## Crystals that contain carbon: formation energy and mean nearest-neighbour distance from calculations

Let's start with the table. It holds the formation energy and mean nearest-neighbour distance of 17 crystals that contain carbon, all computed with r2SCAN in VASP.

| crystal | structure | formation energy (eV/atom) | mean nearest-neighbour distance (Å) |
|---|---|---|---|
| In3Tl5C6 | Pm | 1.2710 | 2.2789 |
| SiSn2C5 | R3m | 1.0783 | 1.7775 |
| Ge5C7 | Cm | 0.9951 | 1.7775 |
| Si2PbC3 | P6_3mc | 0.4640 | 1.9254 |
| Ta3Ge2PbC2 | Cmm2 | 0.4349 | 2.2569 |
| ScC2 | P6/mmm | 0.3693 | 1.8940 |
| Si6GeSn2C3 | Cm | 0.3573 | 2.0731 |
| NbAlC2 | P-6 | 0.3568 | 2.0755 |
| Si7C | P3m1 | 0.2368 | 2.1829 |
| Mo3C2 | P4/mbm | 0.2368 | 2.2466 |
| Ta3W2C5 | C2/m | -0.3396 | 2.1671 |
| TaVSiC | R3m | -0.4113 | 2.2198 |
| NbVC | P4/nmm | -0.5847 | 2.0567 |
| Ta4NbC5 | R-3m | -0.7197 | 2.2303 |
| Al4CSN2 | I-42m | -1.0755 | 1.9733 |
| Zr2SeC | P6_3/mmc | -1.4294 | 2.4556 |
| MgAg2C2O6 | R-3 | -1.4754 | 1.5623 |

- If you scan the formation energy column, the top value belongs to In3Tl5C6 with 1.2710 eV/atom and the bottom value to MgAg2C2O6 with -1.4754 eV/atom.
- In this table there is no clear connection between the formation energy and the mean nearest-neighbour distance.
- The 3 crystals that contain germanium have a mean formation energy of 0.5958 eV/atom. For the rest, the mean is -0.1445 eV/atom.